# Films with (110) faces: maximum atomic spin moment and density of states near the Fermi level

Each of the 9 films with (110) faces in the table has its maximum atomic spin moment and density of states near the Fermi level listed, as calculated with PBE in GPAW. All structures used here come from a prior relaxation with PBEsol.

```json
[
  {"crystal": "FeCo3(110)", "crystal structure": "Pmmm", "film": "6.0 Å", "max. spin moment of an atom (μB)": 2.6, "DOS within 0.2 eV of the Fermi level (states/eV per atom)": 0.95},
  {"crystal": "FeCo2Pt(110)", "crystal structure": "Pmmm", "film": "6.3 Å", "max. spin moment of an atom (μB)": 2.8, "DOS within 0.2 eV of the Fermi level (states/eV per atom)": 1.07},
  {"crystal": "Co(110)", "crystal structure": "–", "film": "9 Å, Co at the surface", "max. spin moment of an atom (μB)": 1.9, "DOS within 0.2 eV of the Fermi level (states/eV per atom)": 1.10},
  {"crystal": "NbZn2Fe(110)", "crystal structure": "P4/mmm", "film": "5.8 Å", "max. spin moment of an atom (μB)": 2.4, "DOS within 0.2 eV of the Fermi level (states/eV per atom)": 0.78},
  {"crystal": "Mg2ZnFeO4(110)", "crystal structure": "–", "film": "8 Å, Fe at the surface", "max. spin moment of an atom (μB)": 3.4, "DOS within 0.2 eV of the Fermi level (states/eV per atom)": 0.45},
  {"crystal": "NiAg(110)", "crystal structure": "–", "film": "8 Å, Ag at the surface", "max. spin moment of an atom (μB)": 0.5, "DOS within 0.2 eV of the Fermi level (states/eV per atom)": 1.40},
  {"crystal": "AlFeCo2(110)", "crystal structure": "Heusler", "film": "8.0 Å", "max. spin moment of an atom (μB)": 2.6, "DOS within 0.2 eV of the Fermi level (states/eV per atom)": 0.68},
  {"crystal": "CoCuAg2(110)", "crystal structure": "P4mm", "film": "7.7 Å", "max. spin moment of an atom (μB)": 1.7, "DOS within 0.2 eV of the Fermi level (states/eV per atom)": 0.70},
  {"crystal": "TiAlCuIr(110)", "crystal structure": "–", "film": "8 Å, Ti at the surface", "max. spin moment of an atom (μB)": 0.0, "DOS within 0.2 eV of the Fermi level (states/eV per atom)": 0.62}
]
```

For the maximum atomic spin moment, the two ends of the table are TiAlCuIr(110) at 0.0 μB and Mg2ZnFeO4(110) at 3.4 μB. We see no clear relation between the density of states near the Fermi level and the maximum atomic spin moment here. The 5 crystals that contain iron have a mean maximum atomic spin moment of 2.8 μB. The others average 1.0 μB.